The following table covers 18 films that contain zirconium. The density of states near the Fermi level and work function given there were calculated in GPAW with PBEsol.

```
crystal            crystal structure                     film  DOS within 0.2 eV of the Fermi level (states/eV per atom)  work function (eV)
ZrHfAu4(100)                    C2/m                    4.4 Å                                                        1.0                 5.1
ZrCoH3(010)                     Cmcm                   10.3 Å                                                        0.5                 4.8
ZrGeSb(101)                   P4/nmm                   10.4 Å                                                        0.4                 4.6
ZrGe(001)                  rock salt                   16.2 Å                                                        0.2                 4.4
ZrRu(110)                          –  11 Å, Ru at the surface                                                        0.7                 4.2
ZrHfZn(110)                     I4mm                    9.1 Å                                                        1.1                 4.2
Zr3Ru2WSi3(010)                 Amm2                   11.8 Å                                                        0.6                 4.0
Zr2GaBi(010)                    Amm2                    7.8 Å                                                        1.1                 3.9
Zr2CN(10-10)                    R-3m                    5.7 Å                                                        0.6                 3.8
Zr2Ni(101)                    I4/mcm                   10.0 Å                                                        1.1                 3.6
ZrHfSiGe(100)                 Pmn2_1                    7.6 Å                                                        0.5                 3.6
ZrTiCo2(110)                       –   8 Å, Zr at the surface                                                        0.8                 3.6
ZrSi2(001)                      Fddd                    8.9 Å                                                        0.6                 3.4
Zr2SnC(11-20)               P6_3/mmc                    5.0 Å                                                        0.6                 3.3
ZrTi(100)                       Pmmn                    9.2 Å                                                        1.4                 3.2
Zr3Hf3SiC2N3(010)                 Cm                   15.0 Å                                                        0.3                 3.0
Zr2HfN3(001)                    Immm                   19.3 Å                                                        0.4                 2.9
BaLu2Zr(11-20)                 P-6m2                    3.5 Å                                                        2.0                 2.7
```

As far as this table shows, the work function gives no clear indication of the density of states near the Fermi level.